# Crystals of space group Cm that contain sulfur: calculated minimum direct gaps

The table below lists the minimum direct gaps of 7 crystals of space group Cm that contain sulfur, calculated at the HSE06@PBE level with GPAW 26.7.0. Prior to these calculations, all structures were relaxed with PBE. The mean atomic mass is not a calculated result but follows directly from the chemical formula. These calculations do not establish that all of the crystals can be made. Some of them exist only on paper.

```json
[
  {"crystal": "Ge2Bi2Te4S", "minimum direct gap (eV)": 0.4, "mean atomic mass (u)": 123},
  {"crystal": "Mg2Hg3Te4S", "minimum direct gap (eV)": 0.9, "mean atomic mass (u)": 119},
  {"crystal": "Zn6TeS5", "minimum direct gap (eV)": 1.6, "mean atomic mass (u)": 57},
  {"crystal": "Mg2Cd3Te4S", "minimum direct gap (eV)": 1.8, "mean atomic mass (u)": 93},
  {"crystal": "Zn3TeSeS", "minimum direct gap (eV)": 1.8, "mean atomic mass (u)": 72},
  {"crystal": "Mg2Zn3Te4S", "minimum direct gap (eV)": 2.3, "mean atomic mass (u)": 79},
  {"crystal": "Na4GeCS6", "minimum direct gap (eV)": 2.4, "mean atomic mass (u)": 31}
]
```

Of all entries, Na4GeCS6 shows the largest minimum direct gap, 2.4 eV, and Ge2Bi2Te4S the smallest, 0.4 eV. A smaller minimum direct gap is mostly found in crystals whose mean atomic mass is higher. This trend does not hold for every pair, however. Of Mg2Zn3Te4S and Zn6TeS5, Mg2Zn3Te4S has the higher mean atomic mass (79 u against 57 u), yet its minimum direct gap (2.3 eV) is larger than that of Zn6TeS5 (1.6 eV). The series Mg2Zn3Te4S 2.3 eV, Mg2Cd3Te4S 1.8 eV, Mg2Hg3Te4S 0.9 eV shows a minimum direct gap that decreases with every step down the group of the changing element.